# The surface energy and mean nearest-neighbour distance of films with (10-10) faces from calculation

This table covers 8 films with (10-10) faces. For each of them it gives the surface energy and mean nearest-neighbour distance. The values come from MEAM calculations run in LAMMPS.

```
crystal        crystal structure    film  surface energy (J/m²)  mean nearest-neighbour distance (Å)
NiPd(10-10)                P-3m1   9.3 Å                  1.255                               2.5159
Al3Pt2(10-10)              P-3m1  10.9 Å                  1.546                               2.5379
CoCu(10-10)            NiAs type   8.5 Å                  1.559                               2.4773
NiCu(10-10)                 R-3m   5.1 Å                  1.590                               2.4639
AlN(10-10)              wurtzite  10.7 Å                  1.612                               1.8818
CuPt(10-10)                 R-3m   6.3 Å                  1.709                               2.5499
Co2Pd(10-10)            P6_3/mmc  14.5 Å                  1.988                               2.4562
Ir(10-10)                    hcp  14.1 Å                  2.863                               2.7089
```

The surface energy ranges from 1.255 J/m² for NiPd(10-10) to 2.863 J/m² for Ir(10-10). A crystal's surface energy gives no clear hint of its mean nearest-neighbour distance in this set. A similar surface energy does not imply a similar mean nearest-neighbour distance. NiCu(10-10) has 1.590 J/m² and AlN(10-10) has 1.612 J/m². The mean nearest-neighbour distances are 2.4639 Å and 1.8818 Å.